**Table of crystals of space group Cm with minimum optical phonon frequency, mean nearest-neighbour distance, maximum zone-centre phonon frequency without LO shift and band gap**

The table lists minimum optical phonon frequency, mean nearest-neighbour distance, maximum zone-centre phonon frequency without LO shift and band gap for 8 crystals of space group Cm. We compute all values with PBE in the unnamed code.

| crystal | min. optical phonon at Γ (cm⁻¹) | mean nearest-neighbour distance (Å) | max. phonon at Γ, no LO shift (cm⁻¹) | band gap (eV) |
|---|---|---|---|---|
| SiC11 | 317.8 | 1.57 | 1264.07 | 2.061 |
| TaNb2Sb3 | 70.7 | 2.80 | 230.15 | 0.000 |
| Sc2GaInO6 | 90.6 | 2.00 | 670.49 | 3.098 |
| Al6SbAs3P2 | 73.6 | 2.45 | 396.57 | 1.333 |
| HfSi2Ge3 | −82.7 | 2.45 | 387.24 | 0.000 |
| Ca4LiGaAs4 | 79.0 | 2.68 | 457.42 | 0.247 |
| Si7Ge4Sn | 43.6 | 2.41 | 469.44 | 0.229 |
| ScGa3O6 | 85.0 | 1.93 | 707.55 | 2.570 |

The minimum optical phonon frequency and the band gap tend to rise together here: a higher minimum optical phonon frequency usually comes with a larger band gap. Not every pair follows the pattern. For SiC11 and Sc2GaInO6, the minimum optical phonon frequencies are 317.8 cm⁻¹ and 90.6 cm⁻¹, so SiC11 has the higher minimum optical phonon frequency, yet the band gaps are 2.061 eV and 3.098 eV, and the band gap of SiC11 is the smaller one.

Negative entries in the phonon table stand for imaginary frequencies. An imaginary frequency means that the structure is not stable in this form.